## Net spin moment per atom and band gap computed for a set of crystals that contain arsenic

For 14 crystals that contain arsenic, the net spin moment per atom and band gap were calculated with HSE06 in VASP and are given in the table. The structures were not relaxed with the method used here but with PBEsol.

```
crystal	net moment per atom (μB)	band gap (eV)
MgCoAsCl (P3m1)	0.445	0.00
NaMnAs (P4/nmm)	0.000	1.53
NiAs2O6 (P-31m)	0.222	4.14
SrVNiAs2 (I-4m2)	0.217	0.00
CsMnAs (P4/nmm)	0.021	0.00
Mn2FeAs6C6 (P-31m)	0.667	0.58
CaMnAsF (P4/nmm)	0.000	1.52
LaFeAs2O6 (R3m)	0.500	3.35
GdAs (rock salt)	3.508	0.00
Na3MnAsCO7 (P2_1/m)	0.385	3.50
Ce2AsICl2 (P4mm)	0.320	0.00
KCrAs2O7 (C2)	0.273	4.34
LiCr4AsO8 (I-4m2)	0.000	2.56
AlFeAs2O6 (R3m)	0.500	3.12
```

The band gap and the net spin moment per atom appear unrelated across these crystals.